Calculated band gap and effective electron mass of crystals that contain oxygen

I calculated the band gap and effective electron mass for 18 crystals that contain oxygen with PBE, using VASP, and list the results below.

\begin{tabular}{lrrr}
\hline
crystal & structure & band gap (eV) & electron mass (mₑ) \\
\hline
Nb4AgBiO12 & P-1 & 2.333 & 3.590 \\
ZrSiO4 & Pmma & 4.142 & 0.987 \\
Cs2BiPO4 & C2 & 1.847 & 0.986 \\
Hf4Te3SO20 & Pm & 1.472 & 0.891 \\
Y2NbBiO7 & Imma & 2.134 & 0.749 \\
HfTeO5 & Pnma & 1.411 & 0.590 \\
ZrHfGeSnO8 & I-4 & 3.281 & 0.526 \\
SnSiO4 & P-3m1 & 1.654 & 0.430 \\
YAlO3 & P3m1 & 2.602 & 0.393 \\
Sr2ZrPbO6 & C2/m & 1.995 & 0.377 \\
Ba2SeO & P3m1 & 1.936 & 0.371 \\
SiPbO3 & R32 & 0.869 & 0.349 \\
MgZnAl4O8 & Cm & 3.262 & 0.344 \\
Hf2Sn3O10 & Cmmm & 2.188 & 0.322 \\
MgHfO3 & P4/mbm & 2.046 & 0.320 \\
Ga2SiGeO7 & Cm & 2.484 & 0.316 \\
LuYIn2O6 & I-42m & 1.849 & 0.298 \\
Na2NbSbO6 & P4/mmm & 0.794 & 0.245 \\
\hline
\end{tabular}

The effective electron mass ranges from 0.245 mₑ for Na2NbSbO6 to 3.590 mₑ for Nb4AgBiO12. For these crystals, band gap and effective electron mass appear unrelated. I find a mean effective electron mass of 1.775 mₑ for the 3 crystals that contain bismuth and of 0.451 mₑ for the remainder.